Density of states near the Fermi level and formation energy of crystals that contain tungsten, calculated

Calculated values of density of states near the Fermi level and formation energy follow for 16 crystals that contain tungsten. Method: PBEsol. Program: CP2K 2026.2. Mean atomic mass comes from the chemical formula, not from the calculations.

```
crystal           structure  DOS within 0.2 eV of the Fermi level (states/eV per atom)  formation energy (eV/atom)  mean atomic mass (u)
WSiGe                    Cm                                                        0.2                       −0.12                  94.9
AlFe2W              Heusler                                                        0.8                       −0.19                  80.6
TiTaW2                 P4mm                                                        1.1                       −0.01                 149.1
ZrTiW2Si4              Pmm2                                                        0.4                       −0.28                  77.4
TiWN                 P4/nmm                                                        0.8                       −0.46                  81.9
Ta2WCN2                  Pm                                                        0.1                       −0.88                  97.6
CoWSi          half-Heusler                                                        1.4                       −0.09                  90.3
WMoN                  I-4m2                                                        0.6                       −0.37                  97.9
WMoN                 I4_1md                                                        0.6                       −0.37                  97.9
NbW3                 P4/mmm                                                        0.4                       −0.04                 161.1
Sr2WO4               I4/mmm                                                        0.3                       −2.60                  60.4
WSb2                   Pnnm                                                        0.8                        0.48                 142.5
WMo                    R-3m                                                        0.7                        0.42                 139.9
NaWO3      cubic perovskite                                                        0.2                       −2.26                  51.0
AlW2C              P6_3/mmc                                                        0.6                       −0.02                 101.7
TiWSN                 P-6m2                                                        0.5                       −0.91                  69.4
```

The formation energy ranges from −2.60 eV/atom for Sr2WO4 to 0.48 eV/atom for WSb2. Crystals with a higher formation energy mostly have a higher mean atomic mass as well.

Compare AlFe2W and Ta2WCN2. Formation energy: −0.19 eV/atom and −0.88 eV/atom. Mean atomic mass: 80.6 u and 97.6 u. So AlFe2W has the higher formation energy but the lower mean atomic mass. Compare also CoWSi with WMoN (I-4m2). The formation energy is higher for CoWSi (−0.09 eV/atom) than for WMoN (I-4m2) (−0.37 eV/atom). The mean atomic mass does not follow. It is lower for CoWSi (90.3 u) than for WMoN (I-4m2) (97.9 u).